The following 15 crystals that contain tantalum were calculated with PET-OMat-S in UPET. The table gives their Debye temperature and elastic constant C33.

| crystal | elastic Debye temperature (K) | C33 (GPa) |
|---|---|---|
| NaLiTaNbS6 (R3) | 239 | 43 |
| HfTaSiC (R3m) | 267 | 286 |
| TiTaW5Mo (R3m) | 304 | 352 |
| TaNbRu2 (P4/mmm) | 328 | 311 |
| TaAlRhRu (P4mm) | 339 | 266 |
| ScTaFeCo (P4mm) | 367 | 210 |
| TaP (I4_1md) | 428 | 299 |
| Ta2Nb2CN3 (P4/mmm) | 443 | 603 |
| TaAlSiC (R3m) | 459 | 290 |
| TaMoN2 (P-6) | 492 | 621 |
| Ta2V2Si4As3P (I4mm) | 506 | 313 |
| Zr2TaN3 (P-3m1) | 507 | 363 |
| Ta2WC3 (P-3m1) | 507 | 490 |
| Hf2TaNbC2N2 (R3m) | 511 | 433 |
| Ta4MoC5 (R-3m) | 541 | 497 |

There is a positive tendency: where the elastic constant C33 is higher, the Debye temperature is usually higher. One exception is TiTaW5Mo compared with TaAlSiC. Its elastic constant C33 of 352 GPa exceeds the 290 GPa of TaAlSiC, while its Debye temperature of 304 K is lower than the 459 K of TaAlSiC. The comparison of Ta2Nb2CN3 with Zr2TaN3 gives another exception. Although Ta2Nb2CN3 has a higher elastic constant C33 (603 GPa versus 363 GPa), its Debye temperature is lower: 443 K against 507 K for Zr2TaN3. TaMoN2 shows the highest elastic constant C33 in the table (621 GPa). The lowest elastic constant C33 belongs to NaLiTaNbS6 (43 GPa). The elastic constant C33 is almost equal for HfTaSiC and TaAlSiC, at 286 GPa and 290 GPa. Their Debye temperature differs clearly, with 267 K against 459 K.

Calculations of this kind do not show whether all of these crystals can be made. Some of them exist only on paper.